## Table of c-axis lattice thermal conductivity at 300 K and formation energy for crystals of space group I-4

Calculations with PET-MAD-S 1.6 in UPET 0.3.1 gave the c-axis lattice thermal conductivity at 300 K and formation energy of 6 crystals of space group I-4. The table shows the results. The mean atomic mass is set by the formula of each crystal. The calculations do not affect it.

| crystal | c-axis lattice thermal conductivity at 300 K (W/(m K)) | mean atomic mass (u) | formation energy (eV/atom) |
|---|---|---|---|
| Al4GaSb5 | 31.18 | 78.65 | -0.26 |
| Al2CuAgTe4 | 3.89 | 91.97 | -0.44 |
| Al4GaAs5 | 40.21 | 55.23 | -0.58 |
| Al4GaP5 | 38.87 | 33.25 | -0.69 |
| Al2GaInN4 | 52.67 | 36.82 | -0.99 |
| Al4GaN5 | 91.95 | 24.77 | -1.45 |

The lowest c-axis lattice thermal conductivity at 300 K belongs to Al2CuAgTe4 (3.89 W/(m K)). The highest belongs to Al4GaN5 (91.95 W/(m K)). The c-axis lattice thermal conductivity at 300 K tends to fall as the formation energy rises. When the formation energy is higher, the c-axis lattice thermal conductivity at 300 K is mostly lower. Al4GaSb5 and Al2CuAgTe4 break the pattern. The formation energy is -0.26 eV/atom for Al4GaSb5 and -0.44 eV/atom for Al2CuAgTe4. The c-axis lattice thermal conductivity at 300 K is 31.18 W/(m K) for Al4GaSb5 and 3.89 W/(m K) for Al2CuAgTe4, so that of Al4GaSb5 is higher.